Crystals of space group P-6m2 that contain carbon: Poisson's ratio, density and elastic constant C11

We calculate the Poisson's ratio, density and elastic constant C11 of 15 crystals of space group P-6m2 that contain carbon with SevenNet-0 in SevenNet 0.13.0, and the following table reports the results.

| crystal | Poisson's ratio | density (g/cm³) | C11 (GPa) |
|---|---|---|---|
| RbHgCO3F | 0.364 | 5.44 | 74.5 |
| RbCaCO3F | 0.295 | 3.10 | 79.6 |
| HfNbMoC | 0.384 | 10.03 | 232.7 |
| NbAlMoC | 0.358 | 6.65 | 238.6 |
| NbMoSiC | 0.389 | 7.01 | 292.5 |
| Ti2TaSiC2 | 0.307 | 7.33 | 317.1 |
| ZrWC2 | 0.337 | 10.44 | 343.9 |
| TiMo2CN2 | 0.355 | 7.48 | 403.7 |
| VWC2 | 0.332 | 10.86 | 414.6 |
| TaNbCN | 0.311 | 10.90 | 424.2 |
| TiW2CN2 | 0.398 | 12.21 | 444.7 |
| Ta2W3C5 | 0.345 | 14.61 | 462.4 |
| TaWCN | 0.365 | 14.74 | 486.0 |
| W3Mo2C5 | 0.337 | 12.68 | 510.1 |
| W2MoC3 | 0.339 | 13.12 | 512.6 |

The density spans a range from 3.10 g/cm³ for RbCaCO3F to 14.74 g/cm³ for TaWCN. The elastic constant C11 and the density largely move together: where the elastic constant C11 is higher, the density is usually higher too. One exception concerns NbMoSiC and HfNbMoC: NbMoSiC has the higher elastic constant C11, 292.5 GPa compared with 232.7 GPa, but its density, 7.01 g/cm³, is lower than the 10.03 g/cm³ of HfNbMoC. Another exception involves W3Mo2C5 and Ta2W3C5. Although W3Mo2C5 has the higher elastic constant C11 of the two, 510.1 GPa compared with 462.4 GPa, its density (12.68 g/cm³) is lower than that of Ta2W3C5 (14.61 g/cm³). For the 7 crystals that contain tungsten, the density averages 12.67 g/cm³. The remaining crystals average 7.24 g/cm³.